Survey of maximum zone-centre phonon frequency without LO shift and longitudinal speed of sound across crystals of space group P4/mmm

This table gives the maximum zone-centre phonon frequency without LO shift and longitudinal speed of sound of 16 crystals of space group P4/mmm. The values are results of calculations with MACE-MPA-0 in MACE.

| crystal | max. phonon at Γ, no LO shift (cm⁻¹) | longitudinal speed of sound (km/s) |
|---|---|---|
| YScAl2O6 | 840.8 | 8.669 |
| Ca2ZrTaO6 | 714.6 | 6.758 |
| Ba2NbGaO6 | 652.2 | 6.166 |
| BaSr2Ru3O9 | 609.9 | 6.124 |
| Mn2ReSnC | 478.1 | 4.440 |
| TaMoC2 | 425.5 | 7.396 |
| BaPbSO2 | 357.8 | 3.584 |
| Al3Cu | 268.9 | 5.824 |
| Fe3Co2Pt | 254.1 | 5.079 |
| Co2NiCu | 252.7 | 5.924 |
| NiCu2Hg | 197.4 | 4.026 |
| TaIr2Mo | 197.1 | 5.251 |
| MgSnS2 | 181.6 | 4.652 |
| CdSnS2 | 181.3 | 3.970 |
| YPbPTe | 168.0 | 3.672 |
| SrHfZn2 | 140.8 | 3.571 |

- Of all entries, YScAl2O6 has the highest maximum zone-centre phonon frequency without LO shift (840.8 cm⁻¹). At the other end stands SrHfZn2, with 140.8 cm⁻¹.
- A trend is visible. Crystals with a higher longitudinal speed of sound mostly show a higher maximum zone-centre phonon frequency without LO shift.
- Not every pair follows this. Co2NiCu has a longitudinal speed of sound of 5.924 km/s, and Mn2ReSnC one of 4.440 km/s. The maximum zone-centre phonon frequency without LO shift of Co2NiCu is lower, however, at 252.7 cm⁻¹ compared with 478.1 cm⁻¹.
- TaIr2Mo is a further exception. Its longitudinal speed of sound is higher than that of BaPbSO2, 5.251 km/s against 3.584 km/s. Yet its maximum zone-centre phonon frequency without LO shift is lower, 197.1 cm⁻¹ against 357.8 cm⁻¹.
- Of the crystals listed, 5 contain oxygen. Their mean maximum zone-centre phonon frequency without LO shift is 635.1 cm⁻¹. The mean for the remainder is 249.6 cm⁻¹.